### Band gap and mean nearest-neighbour distance of single layers that contain carbon, calculated

The table below lists band gap and mean nearest-neighbour distance for 6 single layers that contain carbon. All values were calculated with r2SCAN+rVV10 in VASP.

```
crystal	band gap (eV)	mean nearest-neighbour distance (Å)
Ti2Te2C	0.000	2.379
C	0.000	1.419
Si4Ge2SnC3	0.000	2.025
CoC2S2N2	0.215	1.400
Sc2CCl2	1.164	2.436
SiC	2.854	1.776
```

Sc2CCl2 has the largest mean nearest-neighbour distance in the table, at 2.436 Å. CoC2S2N2 has the smallest, at 1.400 Å. No clear link between the band gap and the mean nearest-neighbour distance appears in these results.